This table records the mean nearest-neighbour distance and effective electron mass obtained for 7 crystals of space group R3m. All values were calculated with r2SCAN in GPAW.

```
crystal    mean nearest-neighbour distance (Å)  electron mass (mₑ)
GaAlSb2                                   2.66                0.06
Cd2SeS                                    2.57                0.12
Na2Li2SeS                                 2.70                0.32
AgAsO3                                    1.81                0.33
AgPO3                                     1.69                0.45
KBrO3                                     1.93                0.65
AgNO3                                     1.53                0.91
```

Of all entries, the effective electron mass of AgNO3 was largest (0.91 mₑ), and that of GaAlSb2 was smallest (0.06 mₑ). As a tendency, the mean nearest-neighbour distance was smaller for crystals with a larger effective electron mass. One exception was Na2Li2SeS: its effective electron mass was larger than that of GaAlSb2 (0.32 mₑ against 0.06 mₑ), yet its mean nearest-neighbour distance was larger (2.70 Å against 2.66 Å). The mean effective electron mass was 0.58 mₑ for the 4 crystals that contain oxygen, and 0.17 mₑ for the rest.